The table lists 10 crystals of space group Fm-3m with their electronic permittivity and volume per atom, calculated with PBEsol in VASP.

```
crystal	electronic relative permittivity	volume per atom (Å³)
Sr2AlSbO6	3.98	11.8
CsLiTa2O6	5.86	13.0
Ba2TiPbO6	6.14	14.1
Ba2NaIO6	3.68	14.3
Ba2LuSbO6	4.40	14.4
Ba2ZrPbO6	5.19	15.2
Cs2PtF6	2.34	20.0
Cs2NaScCl6	3.03	28.2
Cs2NaYCl6	2.85	30.3
Cs2NaLaCl6	2.80	32.4
```

A tendency is seen for the volume per atom to be smaller in crystals whose electronic permittivity is higher. An exception is Ba2TiPbO6: its electronic permittivity is higher than that of Sr2AlSbO6 (6.14 against 3.98), yet its volume per atom is larger (14.1 Å³ against 11.8 Å³).

An exception is also observed between Ba2ZrPbO6 and Ba2NaIO6. With electronic permittivity values of 5.19 and 3.68, the higher electronic permittivity belongs to Ba2ZrPbO6. However, the volume per atom of Ba2ZrPbO6 (15.2 Å³) is larger than that of Ba2NaIO6 (14.3 Å³). Electronic permittivity: maximum for Ba2TiPbO6 (6.14), minimum for Cs2PtF6 (2.34). Split by whether they contain oxygen, the crystals give mean electronic permittivities of 4.88 (6 crystals) and 2.75 (the rest). A steady fall in the electronic permittivity is found down the group in Cs2NaScCl6 3.03, Cs2NaYCl6 2.85, Cs2NaLaCl6 2.80.